The following table gives calculated values of the band gap and electron affinity for 10 films that contain arsenic. All calculations were carried out with LAK in VASP. The crystal structures had been relaxed beforehand with LDA.

```json
[
  {"crystal": "Al2InSb2As(100)", "crystal structure": "I-4m2", "film": "8.6 Å", "band gap (eV)": 0.9, "electron affinity (eV)": 3.9},
  {"crystal": "AlIn2As2P(010)", "crystal structure": "Cm", "film": "8.3 Å", "band gap (eV)": 1.7, "electron affinity (eV)": 3.8},
  {"crystal": "ZnGeAs2(110)", "crystal structure": "–", "film": "8 Å, As at the surface", "band gap (eV)": 0.6, "electron affinity (eV)": 4.5},
  {"crystal": "AlAs(10-10)", "crystal structure": "wurtzite", "film": "13.8 Å", "band gap (eV)": 2.0, "electron affinity (eV)": 3.6},
  {"crystal": "Al4SbAs3(10-10)", "crystal structure": "–", "film": "14 Å, Sb at the surface", "band gap (eV)": 1.1, "electron affinity (eV)": 3.5},
  {"crystal": "Al4As3P(10-10)", "crystal structure": "–", "film": "14 Å, P at the surface", "band gap (eV)": 2.2, "electron affinity (eV)": 3.6},
  {"crystal": "Al4As3N(10-10)", "crystal structure": "–", "film": "14 Å, N at the surface", "band gap (eV)": 1.7, "electron affinity (eV)": 3.2},
  {"crystal": "Zn2Ge2BiAs3(110)", "crystal structure": "–", "film": "8 Å, Bi at the surface", "band gap (eV)": 0.3, "electron affinity (eV)": 4.2},
  {"crystal": "GaIn2As3(100)", "crystal structure": "I-4m2", "film": "8.3 Å", "band gap (eV)": 1.3, "electron affinity (eV)": 3.8},
  {"crystal": "AlBAs2(11-20)", "crystal structure": "R3m", "film": "16.4 Å", "band gap (eV)": 0.5, "electron affinity (eV)": 4.3}
]
```

The electron affinity ranged from 3.2 eV for Al4As3N(10-10) to 4.5 eV for ZnGeAs2(110). Where the band gap was larger, the electron affinity was mostly smaller. This did not hold for AlIn2As2P(010) and Al4SbAs3(10-10). The band gap of AlIn2As2P(010) was larger (1.7 eV against 1.1 eV), while its electron affinity was larger (3.8 eV against 3.5 eV). The mean electron affinity was 3.7 eV for the 7 crystals that contain aluminium and 4.2 eV for the others.